Here we look at 10 crystals with the antifluorite structure. For each one, the density and volume per atom were computed with RPBE, using VASP, and the results are collected in the table.

```
crystal,density (g/cm³),volume per atom (Å³)
Li2O,1.93,8.59
In2Au,9.07,26.03
Mg2Si,1.93,21.96
Li2S,1.59,16.03
Sc2C,3.66,15.42
Al2Au,7.37,18.85
Li2Se,2.74,18.73
Al2Cu,3.94,16.53
Na2S,1.74,24.83
K2S,1.65,37.01
```

For density and volume per atom, this table shows no clear relation. The density of a crystal follows from two numbers: the mean atomic mass and the volume per atom. Dividing the first, in u, by the second, in Å³, and multiplying by 1.6605 gives g/cm³. Of all the crystals listed, K2S has the largest volume per atom and Li2O the smallest volume per atom, with 37.01 Å³ and 8.59 Å³. Averaged over the 3 crystals that contain lithium, the volume per atom is 14.45 Å³, compared with 22.95 Å³ for the remaining crystals. In Li2O 8.59 Å³, Li2S 16.03 Å³, Li2Se 18.73 Å³, a single element is replaced by the next one down its group each time, and the volume per atom goes up with each replacement.